# Overview of lattice parameter a and minimum direct gap for crystals of space group Imm2 that contain phosphorus

I've put the lattice parameter a and minimum direct gap of 10 crystals of space group Imm2 that contain phosphorus into the table below. The figures come from PBE calculations run in GPAW 26.7.0. These results don't show whether each crystal can be made, and a few of them have only ever existed on paper.

```
crystal    a (Å)  minimum direct gap (eV)
In5AsP4    4.238                      0.2
In2BAsP2   3.889                      0.5
Al3B2P5    3.583                      0.6
B5P3N2     2.972                      0.7
B3SbP2     3.371                      0.8
Al3SbAsP   4.117                      1.1
Al2BAsP2   3.703                      1.4
Al7As6P    4.035                      1.4
Al2GaAsP2  3.956                      1.6
Al3As2P    4.002                      1.6
```

The minimum direct gap and the lattice parameter a seem to vary quite independently of each other in these crystals.